For 7 crystals that contain germanium, the mean nearest-neighbour distance, minimum optical phonon frequency and density were calculated in SevenNet at the SevenNet-l3i5 level and are listed below.

```
crystal      structure  mean nearest-neighbour distance (Å)  min. optical phonon at Γ (cm⁻¹)  density (g/cm³)
Hf3Co3SiGe2        P-6                               2.5280                               74             10.9
Al2Pd9Ge         P-3m1                               2.7474                              −38              9.9
W2MoSi5Ge           Cm                               2.6232                               93              8.9
VAlGe             Fdd2                               2.6212                              105              5.7
TiSiGeSnO8        Imm2                               1.8698                              115              5.4
Mn2GeO4         spinel                               1.9256                               87              5.0
Si3Ge             Fmm2                               2.3782                              152              2.9
```

- As a general tendency, a higher minimum optical phonon frequency goes with a lower density in this table.
- Compare VAlGe with Mn2GeO4. The minimum optical phonon frequency of VAlGe is higher (105 cm⁻¹ against 87 cm⁻¹), yet its density (5.7 g/cm³) is higher than that of Mn2GeO4 (5.0 g/cm³).
- At the top of the density range sits Hf3Co3SiGe2 with 10.9 g/cm³. At the bottom is Si3Ge with 2.9 g/cm³.

Negative entries in the phonon frequency table denote imaginary frequencies. Any such entry means the structure is not stable in this form.